Below are volume per atom and maximum atomic spin moment of 18 crystals of three elements, calculated with PBE using VASP. The mean atomic mass follows directly from each formula and is not a result of the calculations.

```
crystal,structure,volume per atom (Å³),max. spin moment of an atom (μB),mean atomic mass (u)
MnZnTe2,C2/m,23.97,4.00,93.9
LaGaCo2,Pnma,17.82,0.00,81.6
NiGe3P3,P2_1,17.67,0.00,52.8
Sc4MnSi3,I4/mcm,17.30,2.32,39.9
ScFeGe,P-62m,16.04,1.98,57.8
V2As2P,C2/m,15.90,0.00,56.5
V5CoSb3,P6_3/mcm,15.83,0.40,75.4
VMn2Al4,Cmmm,14.40,1.83,38.4
Mn2W3C,R32,12.94,2.48,112.2
Hf6Co15Ni8,Fm-3m,12.80,1.86,83.6
CoNi2Pt,P2/m,12.31,1.79,92.8
GaFe2Co,Heusler,11.97,2.21,60.1
TaGa3Co12,P4/mmm,11.70,1.50,68.6
LuFeC2,Amm2,11.63,1.09,63.7
Fe2CoNi,Imm2,11.30,2.46,57.3
V3Co3C,Fd-3m,10.91,0.00,48.8
Cr2HF,P-4m2,10.67,2.60,31.0
GaFe3O6,R3,10.16,3.78,33.3
```

The 4 crystals that contain vanadium have a mean maximum atomic spin moment of 0.56 μB, the others one of 2.00 μB. In this table, maximum atomic spin moment and volume per atom show no clear relation. PBE tends to overestimate volumes slightly, and the densities it gives are therefore slightly too low.